For 11 films that contain oxygen, the ionisation energy, electron affinity and minimum direct gap were calculated with VASP 6.6.1 at the PBE+D3(BJ) level. The results are given in the table. Prior to these calculations, the structures were relaxed with PBEsol.

| crystal | crystal structure | film | ionisation energy (eV) | electron affinity (eV) | minimum direct gap (eV) |
|---|---|---|---|---|---|
| CdBiBrO2(010) | P2_1/m | 4.2 Å | 6.618 | 3.56 | 3.06 |
| LaAgO2(11-20) | R-3m | 3.8 Å | 4.624 | 1.85 | 2.96 |
| Li3SbO4(100) | I4/mmm | 10.4 Å | 5.764 | 3.99 | 1.90 |
| ZnO(001) | rock salt | 12.8 Å | 5.072 | 4.25 | 2.27 |
| GeSnO4(001) | P2_1/c | 9.8 Å | 7.504 | 6.63 | 0.91 |
| Bi2SO2(101) | I4/mmm | 7.3 Å | 4.862 | 2.82 | 2.05 |
| SiO2(100) | P4_32_12 | 12.6 Å | 6.831 | 4.34 | 2.50 |
| Al2O3(0001) | R-3c | 8.7 Å | 6.657 | 1.83 | 4.84 |
| AlInO3(10-10) | P6_3/mmc | 11.3 Å | 5.567 | 4.21 | 1.47 |
| Cd2SnO4(010) | Pbam | 14.9 Å | 5.842 | 5.25 | 0.59 |
| BeO(110) | P4_2/mnm | 11.4 Å | 4.996 | 3.39 | 2.16 |

Among the crystals listed, the minimum direct gap is largest for Al2O3(0001), at 4.84 eV, and smallest for Cd2SnO4(010), at 0.59 eV. A larger electron affinity is, in most cases, accompanied by a smaller minimum direct gap.

SiO2(100) goes against this: its electron affinity is larger than that of Li3SbO4(100) (4.34 eV against 3.99 eV), yet its minimum direct gap is larger (2.50 eV against 1.90 eV). The electron affinity of LaAgO2(11-20), 1.85 eV, is close to that of Al2O3(0001), 1.83 eV. The minimum direct gap, however, is 2.96 eV for LaAgO2(11-20) and 4.84 eV for Al2O3(0001).